### Work function and density of states near the Fermi level calculated for films with (010) faces that contain molybdenum

The table below lists the work function and density of states near the Fermi level of 6 films with (010) faces that contain molybdenum, all calculated with PBEsol in Quantum ESPRESSO 7.5. A word on the structures: they were relaxed with PBE before the calculations reported here.

| crystal | crystal structure | film | work function (eV) | DOS within 0.2 eV of the Fermi level (states/eV per atom) |
|---|---|---|---|---|
| NbWMo(010) | Fmm2 | 9.1 Å | 4.64 | 0.9 |
| W3MoSi8(010) | Immm | 11.8 Å | 4.51 | 0.5 |
| MoAsP(010) | Cmc2_1 | 17.3 Å | 4.80 | 0.3 |
| TaWMo(010) | Fmm2 | 9.2 Å | 4.75 | 0.7 |
| W2MoSi6(010) | Fmmm | 7.9 Å | 4.51 | 0.6 |
| WMo2(010) | Fmmm | 11.2 Å | 4.68 | 0.8 |

The work function and the density of states near the Fermi level do not appear to be related in any clear way for these crystals. The density of states near the Fermi level spans a range from 0.3 states/eV per atom for MoAsP(010) up to 0.9 states/eV per atom for NbWMo(010).